## Crystals of three elements: calculated width of the top valence band, shortest interatomic distance and minimum direct gap

The entries of the following table give the width of the top valence band, shortest interatomic distance and minimum direct gap of 11 crystals of three elements, as computed with PBEsol in the unnamed plane-wave code. The mean atomic mass listed in the table is obtained from the formula, not from the calculations.

| crystal | mean atomic mass (u) | top valence band width (eV) | shortest distance (Å) | minimum direct gap (eV) |
|---|---|---|---|---|
| InHO2 (Pnnm) | 36.96 | 0.5 | 1.216 | 1.98 |
| BaZrO3 (I4/mcm) | 55.31 | 0.5 | 2.095 | 3.27 |
| CrAgSe2 (R3m) | 79.45 | 1.9 | 2.489 | 0.65 |
| RhAgO2 (R-3m) | 60.69 | 1.1 | 2.027 | 0.72 |
| TlInTe2 (I4/mcm) | 143.60 | 1.2 | 2.827 | 0.39 |
| CsBH4 (F-43m) | 24.63 | 0.3 | 1.235 | 5.46 |
| SrZrO3 (P4mm) | 45.37 | 0.8 | 2.004 | 3.64 |
| LiTaO3 (P4/mbm) | 47.18 | 1.0 | 1.957 | 2.72 |
| CdGa2Te4 (I-4) | 108.89 | 1.1 | 2.631 | 1.13 |
| KTlS2 (R-3m) | 76.90 | 0.5 | 2.729 | 1.02 |
| LiCoO2 (P6_3mc) | 24.47 | 0.3 | 1.906 | 1.04 |

Among all entries, the largest minimum direct gap is found for CsBH4 and the smallest minimum direct gap for TlInTe2, with values of 5.46 eV and 0.39 eV respectively. Sorting the crystals by mean atomic mass reveals a general tendency for the minimum direct gap to be smaller where the mean atomic mass is higher.

A counterexample is provided by BaZrO3, whose mean atomic mass of 55.31 u is higher than the 24.47 u of LiCoO2, while its minimum direct gap of 3.27 eV is larger than that of LiCoO2, which is 1.04 eV. Another such case concerns CdGa2Te4 and RhAgO2. Of the two, CdGa2Te4 has the higher mean atomic mass, 108.89 u as opposed to 60.69 u. Even so, its minimum direct gap is larger, with 1.13 eV for CdGa2Te4 and 0.72 eV for RhAgO2. Comparing CsBH4 with LiCoO2 is instructive here: their mean atomic mass differs only slightly, 24.63 u against 24.47 u, while their minimum direct gap is clearly different, 5.46 eV against 1.04 eV.